# Overview of minimum direct gap, ionisation energy, surface energy and electron affinity for films that contain titanium

Below are 12 films that contain titanium with their minimum direct gap, ionisation energy, surface energy and electron affinity. All values were calculated with PBE in Quantum ESPRESSO.

| crystal | crystal structure | film | minimum direct gap (eV) | ionisation energy (eV) | surface energy (J/m²) | electron affinity (eV) |
|---|---|---|---|---|---|---|
| TiGeO4(100) | P-42_1m | 4.6 Å | 2.9 | 8.134 | 0.6 | 5.191 |
| ZrTiO4(100) | C2/m | 5.1 Å | 2.4 | 5.930 | 1.1 | 3.628 |
| TiWO5(100) | Pmn2_1 | 5.7 Å | 2.5 | 7.095 | 0.6 | 5.202 |
| K2TiF6(10-10) | P-3m1 | 15.1 Å | 4.8 | 7.410 | 0.2 | 2.661 |
| TiSiC2(10-10) | P6_3mc | 8.3 Å | 0.6 | 3.262 | 1.7 | 2.880 |
| HfTiO4(001) | C2/m | 19.6 Å | 3.2 | 6.681 | 0.5 | 3.527 |
| TiPtSi(110) | half-Heusler | 10.4 Å | 0.1 | 4.200 | 2.1 | 4.055 |
| Sc2TiSiO7(010) | Cm | 13.1 Å | 3.7 | 6.289 | 1.2 | 2.546 |
| Ti2N2O(010) | Cmc2_1 | 9.1 Å | 2.0 | 4.711 | 1.3 | 2.769 |
| TiO2(010) | Pnma | 9.4 Å | 3.1 | 7.336 | 0.5 | 4.393 |
| TiSiO4(100) | Cmmm | 6.3 Å | 3.3 | 7.771 | 0.3 | 4.672 |
| TiHgN2(11-20) | P3m1 | 6.9 Å | 1.5 | 4.569 | 0.9 | 3.136 |

If you compare two crystals, the one with the higher surface energy usually has the lower ionisation energy. The trend breaks down for TiGeO4(100) and K2TiF6(10-10). Although TiGeO4(100) has the higher surface energy of the two (0.6 J/m² and 0.2 J/m²), its ionisation energy is higher than that of K2TiF6(10-10) (8.134 eV and 7.410 eV). Averaged over the 4 crystals that contain silicon, the surface energy is 1.3 J/m². For the others it is 0.7 J/m². Of all the crystals here, TiPtSi(110) has the highest surface energy (2.1 J/m²) and K2TiF6(10-10) the lowest (0.2 J/m²).